The table below lists the band gaps of 12 crystals that contain caesium, calculated with HSE06@PBE in GPAW. The crystal structures used in these calculations had previously been relaxed with PBE. Mean atomic masses are included for reference. They follow from the formula and are not outputs of the calculations.

```
crystal            band gap (eV)  mean atomic mass (u)
CsAu3PCl (P3m1)              1.1                   132
Cs2PtBr6 (Fm-3m)             2.5                   104
Cs2PbO3 (Cmc2_1)             2.7                    87
CsPbIBr2 (Pmmm)              3.1                   125
CsTlBi2O4 (C2)               3.4                   102
CsTlI2 (P4/mmm)              3.5                   148
Cs2Al2SO3 (R-3m)             4.7                    50
CsRbI2 (R-3m)                4.7                   118
CsCl (rock salt)             6.1                    84
CsSrCl3 (P1)                 6.3                    65
Cs4KF5 (C2/m)                7.3                    67
CsRbMg2F6 (P-6m2)            8.6                    38
```

There is a general tendency for the band gap to be smaller in crystals with a higher mean atomic mass. Not every pair follows the trend, however. CsTlI2 has a higher mean atomic mass than Cs2PtBr6, with 148 u compared with 104 u, but its band gap of 3.5 eV is larger than the 2.5 eV of Cs2PtBr6. Of the crystals in the table, CsRbMg2F6 has the largest band gap at 8.6 eV, and CsAu3PCl the smallest at 1.1 eV.